## Calculated minimum direct gap and mean nearest-neighbour distance for crystals that contain indium

For 11 crystals that contain indium, we calculated the minimum direct gap and mean nearest-neighbour distance with PBEsol, using Quantum ESPRESSO 7.5, and collect the results here.

| crystal | structure | minimum direct gap (eV) | mean nearest-neighbour distance (Å) |
|---|---|---|---|
| Sc2InN3 | P4/mmm | 0.28 | 2.2332 |
| YSc2In2N5 | I4mm | 0.55 | 2.2548 |
| In3IBr2 | P-6m2 | 0.72 | 3.2682 |
| Al3InSbP3 | Pmm2 | 0.87 | 2.4414 |
| Ga4InN5 | I-4m2 | 1.01 | 1.9736 |
| ScGa2InN4 | R3m | 1.70 | 2.1792 |
| ScAlGaInN4 | Imma | 2.08 | 2.1242 |
| AlInO3 | R3m | 2.46 | 1.9379 |
| Ga2InBiO6 | R3 | 2.55 | 2.0084 |
| Sc3Zn2InO8 | R-3m | 2.98 | 2.0438 |
| ScInO3 | R3 | 3.18 | 2.0778 |

Crystals with a larger minimum direct gap tend to have a smaller mean nearest-neighbour distance. ScInO3 runs against this trend: its minimum direct gap is larger than that of Ga4InN5 (3.18 eV against 1.01 eV), yet its mean nearest-neighbour distance, at 2.0778 Å, is larger than the 1.9736 Å of Ga4InN5. For the 4 crystals that contain oxygen, the mean minimum direct gap is 2.79 eV, compared with 1.03 eV for all other entries.